Each of the 7 films that contain phosphorus in the table has been treated with PBEsol in VASP, and the surface energy, mean nearest-neighbour distance, density of states near the Fermi level and work function given there are the results of these calculations.

```
crystal         crystal structure    film  surface energy (J/m²)  mean nearest-neighbour distance (Å)  DOS within 0.2 eV of the Fermi level (states/eV per atom)  work function (eV)
VP(10-10)               NiAs type   8.0 Å                    1.9                               2.3210                                                      0.884                4.83
Nb2MnCrP2(100)             Pmn2_1   5.3 Å                    2.8                               2.3865                                                      0.863                4.33
Ta2AsP(010)                  Imm2   8.5 Å                    2.9                               2.5120                                                      0.664                4.77
CoWP(001)                    Pnma  10.0 Å                    2.8                               2.2418                                                      0.645                4.41
TlAuP2(11-20)                 R3m   4.0 Å                    0.4                               2.3643                                                      0.494                5.04
GaAlP2(001)                  Pmmn  14.4 Å                    0.7                               2.4769                                                      0.376                4.93
WP2(010)                   Cmc2_1  16.7 Å                    1.7                               2.2715                                                      0.325                4.96
```

Where the work function is larger, the surface energy is usually lower. Counter to this trend, the work function of Ta2AsP(010) (4.77 eV) is larger than that of Nb2MnCrP2(100) (4.33 eV), and yet the surface energy of Ta2AsP(010) (2.9 J/m²) is higher than that of Nb2MnCrP2(100) (2.8 J/m²).